For 12 point defects in crystals that contain germanium I computed the distance to the site's neighbours and change in volume per atom with MACE-MPA-0 in MACE 0.3.16, and the results are collected in the table below.

```
crystal,crystal structure,defect,mean distance to neighbours (Å),change in volume (%)
Si5Ge,P2/m,10% B,2.1031,-7.36
Si11Ge,P3m1,"N-doped, cell of 48 atoms",2.0454,-2.65
Si5GeN8,I-4,"B-doped, cell of 56 atoms",1.6349,-1.36
SiGe5,P6_3mc,"P-doped, cell of 36 atoms",2.4368,-0.37
SiGe5N8,I-4,"Ga-doped, cell of 28 atoms",1.9332,-0.07
Si2GeSn,P-4m2,6.25% Al,2.5714,0.60
Si5GeSnC5,P3m1,20% B,2.2251,1.00
SiGe2,P3m1,3.12% In,2.5626,1.16
GeSnC2,P3m1,12.5% Sb,2.1623,1.36
SiGe4,I-4m2,"Bi-doped, cell of 30 atoms",2.6887,2.54
SiGe,Cm,16.7% Bi,2.6904,5.68
GeSn,wurtzite,25% Sb,2.8493,6.12
```

There is a general tendency for the change in volume per atom to be larger where the distance to the site's neighbours is larger, with some exceptions. One pair that goes against the trend is Si2GeSn with 6.25% Al and GeSnC2 with 12.5% Sb. The distance to the site's neighbours is 2.5714 Å for Si2GeSn with 6.25% Al and 2.1623 Å for GeSnC2 with 12.5% Sb, while the change in volume per atom is 0.60 % and 1.36 %, so the change in volume per atom of Si2GeSn with 6.25% Al is smaller despite its larger distance to the site's neighbours. A further case that does not fit is Si5Ge with 10% B compared with B-doped Si5GeN8: even with the larger distance to the site's neighbours of the two, 2.1031 Å against 1.6349 Å, Si5Ge with 10% B shows a smaller change in volume per atom of -7.36 %, while B-doped Si5GeN8 sits at -1.36 %. Looking at the distance to the site's neighbours, the extremes are GeSn with 25% Sb at 2.8493 Å and B-doped Si5GeN8 at 1.6349 Å.